# Crystals of space group R3m: mean nearest-neighbour distance, minimum direct gap and density

The table below lists mean nearest-neighbour distance, minimum direct gap and density for 9 crystals of space group R3m, all calculated with PBE+D4 in CP2K 2026.2.

```
crystal    mean nearest-neighbour distance (Å)  minimum direct gap (eV)  density (g/cm³)
ZnCdSe2                                 2.5120                     0.66             5.39
KBrO3                                   1.9486                     3.39             3.18
MgSiN2                                  1.7875                     1.60             3.04
Al2SeS                                  2.3838                     2.32             3.02
Sb2Te2Se                                2.9700                     0.18             6.40
GaBP2                                   2.0642                     1.23             3.79
GaInTeSe                                2.6472                     0.27             5.50
Al4SbAsP2                               2.4147                     0.67             3.32
GaInSe2                                 2.5751                     0.31             5.30
```

Mostly, the crystals with a larger minimum direct gap show a lower density. Compare ZnCdSe2 with GaInSe2: ZnCdSe2 has the larger minimum direct gap, 0.66 eV against 0.31 eV, while its density of 5.39 g/cm³ is higher than the 5.30 g/cm³ of GaInSe2.